Here we collect calculated values of the gap between filled and empty levels, maximum shift of a host atom and outward shift of the neighbours for 15 point defects in crystals that contain selenium. Every value comes from PBE+D3(BJ) calculations run in VASP.

| crystal | crystal structure | defect | gap between filled and empty levels (eV) | max. shift of a host atom (Å) | mean outward shift of neighbours (Å) |
|---|---|---|---|---|---|
| W3MoSe4S4 | P3m1 | S-on-Se antisite (site 3 of 4), cell of 36 atoms | 0.742 | 0.0 | -0.03 |
| WMoSe2S2 | P3m1 | W-on-Mo antisite, cell of 24 atoms | 0.740 | 0.0 | 0.00 |
| Sn2SeS3 | P3m1 | S-on-Se antisite (site 1 of 2), cell of 36 atoms | 0.639 | 0.0 | -0.03 |
| HfSnSeS3 | P3m1 | S-on-Sn antisite, cell of 24 atoms | 0.342 | 0.2 | -0.07 |
| HfSnSe3S | P3m1 | Se-on-Sn antisite, cell of 24 atoms | 0.247 | 0.0 | -0.02 |
| MoSe2 | P6_3/mmc | Se vacancy, cell of 23 atoms | 0.228 | 0.1 | -0.05 |
| ZrSnSe2S2 | P3m1 | Zr-on-Sn antisite, cell of 24 atoms | 0.125 | 0.1 | -0.02 |
| BiSb3Te4Se2 | Pm | Bi-on-Sb antisite (site 1 of 3), cell of 30 atoms | 0.069 | 0.1 | 0.06 |
| Bi4Se3 | R-3m | Se vacancy (6-fold site), cell of 27 atoms | 0.043 | 0.1 | -0.11 |
| InSe | R3m | In-on-Se antisite (site 2 of 2), cell of 28 atoms | 0.000 | 0.2 | -0.21 |
| Bi6TeSe5 | P3m1 | Se-on-Bi antisite (site 1 of 6), cell of 36 atoms | 0.000 | 0.1 | -0.03 |
| MoSeS | P-3m1 | Se vacancy, cell of 23 atoms | 0.000 | 0.0 | -0.04 |
| InSbTeSe2 | R3m | Se-on-Sb antisite, cell of 35 atoms | 0.000 | 0.3 | 0.03 |
| W4Se5S3 | Pm | S-on-W antisite (site 2 of 4), cell of 24 atoms | 0.000 | 0.1 | 0.03 |
| Sb2Se3 | R-3m | Sb vacancy, cell of 34 atoms | 0.000 | 0.1 | 0.00 |

We find no clear pattern linking the gap between filled and empty levels to the outward shift of the neighbours in this set. Averaged over the 3 crystals that contain antimony, the outward shift of the neighbours is 0.03 Å. For the remaining crystals it is -0.05 Å.